Density and volume per atom of crystals of space group Pmmm that contain carbon

In this experiment 12 crystals of space group Pmmm that contain carbon were calculated with PBE in VASP, and their density and volume per atom are set out below.

<table>
<tr><th>crystal</th><th>density (g/cm³)</th><th>volume per atom (Å³)</th></tr>
<tr><td>In2Pt10SeC</td><td>16.675</td><td>16.16</td></tr>
<tr><td>Nb2CN</td><td>7.957</td><td>11.05</td></tr>
<tr><td>HfTa3C4</td><td>13.881</td><td>11.50</td></tr>
<tr><td>Cd2Co3Ni3C2</td><td>8.782</td><td>11.38</td></tr>
<tr><td>Ta2CN</td><td>14.571</td><td>11.05</td></tr>
<tr><td>Cd3SeC</td><td>6.461</td><td>22.01</td></tr>
<tr><td>Zr2CN</td><td>6.857</td><td>12.62</td></tr>
<tr><td>In2Pt10CS</td><td>16.736</td><td>15.77</td></tr>
<tr><td>TiTa7C8</td><td>13.174</td><td>11.11</td></tr>
<tr><td>Nb8C3N5</td><td>8.010</td><td>11.00</td></tr>
<tr><td>TiTa3C4</td><td>12.063</td><td>10.99</td></tr>
<tr><td>ZrTa3C4</td><td>12.190</td><td>11.61</td></tr>
</table>

The largest volume per atom belongs to Cd3SeC (22.01 Å³) and the smallest to TiTa3C4 (10.99 Å³). Ordering the crystals by volume per atom does not bring the density into any recognisable order. Density is obtained as the mean atomic mass over the volume per atom. Taking the mass in u and the volume in Å³, multiplication by 1.6605 converts the result to g/cm³. Substituting one element down its group changes the volume per atom irregularly: TiTa3C4 10.99 Å³, ZrTa3C4 11.61 Å³, HfTa3C4 11.50 Å³. For the 5 crystals that contain tantalum, the mean volume per atom comes to 11.25 Å³. The remaining crystals average 14.28 Å³. TiTa7C8 and Nb8C3N5 are close in volume per atom, at 11.11 Å³ and 11.00 Å³, yet distinctly apart in density, at 13.174 g/cm³ and 8.010 g/cm³.